Collected here are 10 point defects in crystals that contain silicon together with their distance to the site's neighbours and change in volume per atom, as calculated in SevenNet with SevenNet-l3i5.

| crystal | crystal structure | defect | mean distance to neighbours (Å) | change in volume (%) |
|---|---|---|---|---|
| ZnSiP2 | P3m1 | 25% Cu | 2.234 | -2.8 |
| Si5Ge2 | R3m | B-doped, cell of 42 atoms | 2.065 | -2.3 |
| Si3Ge2C | Imm2 | 6.67% Ga, +1.6% biaxial strain in the (001) plane | 2.246 | -0.3 |
| YSi2 | I4_1/amd | Ga-doped, cell of 54 atoms | 2.414 | 0.1 |
| HfSiSn2O8 | Cmmm | N-doped, cell of 24 atoms | 1.827 | 0.3 |
| Si3N4 | I-43d | Al-doped, cell of 28 atoms | 1.868 | 1.2 |
| Nb4SiC3 | P6_3/mmc | 25% Sb | 3.007 | 1.9 |
| Mg2SiO4 | P-3m1 | F-doped, cell of 42 atoms | 1.765 | 3.3 |
| ZrHfSi2O8 | I-4 | Cl-doped, cell of 24 atoms | 2.382 | 4.7 |
| Pd4Pt2Si3 | Amm2 | 16.7% Sb | 2.680 | 4.9 |

Knowing the distance to the site's neighbours of one of these crystals tells us little about its change in volume per atom. The distance to the site's neighbours ranges from 1.765 Å for F-doped Mg2SiO4 up to 3.007 Å for Nb4SiC3 with 25% Sb.